Films that contain nitrogen: density of states near the Fermi level and work function

The density of states near the Fermi level and work function shown for the following 13 films that contain nitrogen were obtained by calculation, with optB86b-vdW as the method and VASP as the code. The crystal structures had been relaxed with PBEsol before these calculations.

```
crystal          crystal structure                    film  DOS within 0.2 eV of the Fermi level (states/eV per atom)  work function (eV)
InN(110)                 rock salt                   9.8 Å                                                       0.15                 4.6
HfTi2CN2(010)                 Imm2                   8.7 Å                                                       0.29                 3.2
Zr2HfN3(001)                  Immm                   9.6 Å                                                       0.39                 3.1
Ba2N(11-20)                   R-3m                   9.8 Å                                                       0.44                 2.4
WN(11-20)                  WC type                  10.0 Å                                                       0.45                 4.7
Nb3V2N5(11-20)                   –   7 Å, V at the surface                                                       0.47                 4.3
NbN(11-20)                       –  7 Å, Nb at the surface                                                       0.55                 4.3
Ta2Nb3N5(11-20)                  –  7 Å, Ta at the surface                                                       0.55                 4.7
Ti2N(001)                 I4_1/amd                   8.8 Å                                                       0.56                 3.8
Zr4CN(100)                    Cmmm                   7.6 Å                                                       0.77                 3.6
Ta2N(110)                 I4_1/amd                   6.2 Å                                                       0.84                 3.9
Na3N2O4(010)                     –   8 Å, N at the surface                                                       1.04                 4.3
TaN(11-20)                 WC type                   4.4 Å                                                       1.08                 4.4
```

In this table, the density of states near the Fermi level and the work function show no clear relation to each other. The mean work function is 4.4 eV among the 3 crystals that contain niobium and 3.8 eV among those that do not.